**Calculated formation energy and volume per atom for crystals that contain boron**

This table lists the formation energy and volume per atom of 9 crystals that contain boron. We calculate all values with r2SCAN in the unnamed plane-wave code.

```
crystal            formation energy (eV/atom)  volume per atom (Å³)
ScVB2O6 (R-3)                           -2.95                 9.492
ScInB2O6 (R-3)                          -2.79                10.250
ThPt2B2C (I4/mmm)                       -0.73                13.316
B4PN3 (P3m1)                            -0.65                 7.221
UReB4 (Cmmm)                            -0.55                10.175
MoB (I4_1/amd)                          -0.53                10.292
ReMoB2 (P2/c)                           -0.32                10.135
ReMoB2 (I-4m2)                          -0.31                10.142
ReB (I4_1/amd)                          -0.09                10.071
```

Knowing the formation energy of a crystal here tells little about its volume per atom. At -0.09 eV/atom, the formation energy of ReB is the highest in the table. ScVB2O6 sits at the other end with -2.95 eV/atom. For the 4 crystals that contain rhenium, the formation energy averages -0.32 eV/atom, compared with -1.53 eV/atom for the rest.